**Crystals that contain nitrogen and their calculated density, mean nearest-neighbour distance and band gap**

For 8 crystals that contain nitrogen, the density, mean nearest-neighbour distance and band gap given here were obtained from LDA calculations carried out with CP2K.

```
crystal           density (g/cm³)  mean nearest-neighbour distance (Å)  band gap (eV)
InTlN2 (Cm)                   8.9                                 2.17            0.0
Ga2B2PN3 (Pmm2)               3.7                                 1.69            1.1
YAlIn2N4 (I-4)                5.8                                 2.00            1.3
YAl2InN4 (P-42m)              5.0                                 1.98            1.5
Zr4N3 (R3m)                   7.3                                 2.24            0.0
In4AsPN2 (P-42m)              6.1                                 2.30            0.0
B6AsN5 (P-62m)                2.9                                 1.50            0.7
InAlN2 (Pmma)                 4.4                                 1.85            0.8
```

There is a general tendency for the mean nearest-neighbour distance to be larger in crystals whose density is higher. The tendency does not hold for every pair. InTlN2 has the higher density (8.9 g/cm³ against 6.1 g/cm³ for In4AsPN2), yet its mean nearest-neighbour distance of 2.17 Å is smaller than that of In4AsPN2, at 2.30 Å. The density is highest for InTlN2, at 8.9 g/cm³, and lowest for B6AsN5, at 2.9 g/cm³. Measured band gaps are usually larger than the ones LDA gives. The densities here are likely slightly too high, as LDA usually gives volumes slightly smaller than measured.